**Computed cohesive energies for a set of crystals of three elements**

Below we give the cohesive energies for 11 crystals of three elements, as calculated with AFQMC in the unnamed code with VASP 6.6.1. The crystal structures come from a prior relaxation with r2SCAN. We derive the mean atomic mass from each formula, independently of the calculations.

```
crystal	structure	cohesive energy (eV/atom)	mean atomic mass (u)
MgCdTe2	P-3m1	2.6	98
SrCd2O3	Immm	3.8	60
Cd2SiO4	I4/mmm	4.4	45
Al3InP4	Pmm2	4.1	40
TeSO6	R-3	3.3	32
Mg2AsN3	Cmc2_1	4.1	28
ZnCN2	R-3m	4.7	26
Mg2PN3	Cmc2_1	4.7	20
MgP2O6	C2/m	5.1	20
MgCN2	R-3m	5.4	16
SiC3N4	Pm	5.6	15
```

Of all entries, SiC3N4 shows the highest cohesive energy, at 5.6 eV/atom, while MgCdTe2 shows the lowest cohesive energy, at 2.6 eV/atom. The mean atomic mass and the cohesive energy run in opposite directions: where the mean atomic mass is higher, the cohesive energy is usually lower.

The trend does not hold for Cd2SiO4 and TeSO6. Although the mean atomic mass of Cd2SiO4 is higher (45 u against 32 u), its cohesive energy is higher (4.4 eV/atom against 3.3 eV/atom). For the 3 entries that contain carbon, the average cohesive energy comes to 5.2 eV/atom, while the remaining entries average 4.0 eV/atom.